## Calculated volume per atom and band gap across crystals of space group I-4m2 that contain tin

The table below lists volume per atom and band gap for 13 crystals of space group I-4m2 that contain tin, all calculated with LDA in VASP.

```
crystal,volume per atom (Å³),band gap (eV)
SnBi2Te4,33.58,0.00
SnPbTeSe,29.20,0.00
Cd4SnSeS4,26.20,0.52
ZnSn6S7,26.02,0.00
Ge5Sn,24.43,0.00
Si5Sn,21.91,0.15
SiSn,20.85,0.00
GeSn3C2,19.06,0.00
TiSnO4,12.40,2.38
Hf2SiSnO8,11.58,3.58
HfGe2SnO8,11.41,2.48
SnSiO4,11.01,2.12
HfSiGeSnO8,10.87,2.46
```

If we split the table, the 5 crystals that contain oxygen average 2.60 eV in band gap, the remaining ones 0.08 eV. For most of these crystals, a larger band gap goes along with a smaller volume per atom. The tendency does not hold for Cd4SnSeS4 compared with GeSn3C2. Although the band gap of Cd4SnSeS4 is larger, at 0.52 eV against 0.00 eV, its volume per atom of 26.20 Å³ is larger than the 19.06 Å³ of GeSn3C2. Not every crystal in this list is known to be makeable, and some exist only on paper. Calculations of this kind cannot settle that.